**Calculated defect formation energy and density of states near the Fermi level of point defects in crystals that contain ruthenium**

Calculated values of defect formation energy and density of states near the Fermi level are given below for 14 point defects in crystals that contain ruthenium. All calculations used PBE and were run in GPAW 26.7.0.

```
crystal	crystal structure	defect	defect formation energy (eV)	DOS within 0.4 eV of the Fermi level (states/eV per atom)
TiNbRu2	Heusler	Ti vacancy, cell of 31 atoms	1.71	0.61
YRuBi	half-Heusler	Y vacancy, cell of 23 atoms	2.88	1.04
SrHfRu2Si2	P4mm	Si-on-Ru antisite, cell of 24 atoms	1.34	0.61
Al4CuIrRu2	Pmmm	Ir vacancy, cell of 31 atoms	1.78	0.33
NiRuSi4	P4/mmm	Si-on-Ni antisite, cell of 24 atoms	1.82	0.28
Al2NiRu	P4/mmm	Ru vacancy, cell of 31 atoms	1.93	0.43
ScTaRu2Si2	Pmn2_1	Ta-on-Ru antisite (site 1 of 2), cell of 24 atoms	1.57	0.59
Al4CoNiRu2	R-3m	Al-on-Co antisite, cell of 32 atoms	1.59	0.33
LiGa4Ru	P4/mmm	Li vacancy, cell of 23 atoms	0.91	0.40
LaAlRu	Imma	Ru vacancy, +2.25% biaxial strain in the (001) plane, cell of 23 atoms	0.96	0.69
Ir3RuO8	Cmmm	Ru-on-Ir antisite (site 1 of 2), cell of 24 atoms	-0.71	0.51
Al2NiAgRu	I4mm	Al-on-Ag antisite, cell of 25 atoms	-1.79	0.45
Ti2TaNbRu4	P4/mmm	Ru-on-Ta antisite, cell of 32 atoms	0.93	0.79
ZnRuB4	Pmm2	Ru vacancy, cell of 23 atoms	3.34	0.36
```

The defect formation energy shows no clear dependence on the density of states near the Fermi level in these results. Averaged over the 4 crystals that contain nickel, the density of states near the Fermi level is 0.37 states/eV per atom. For the others the mean is 0.59 states/eV per atom. The defects carry no charge, and the energies quoted assume atoms are exchanged with the pure elements.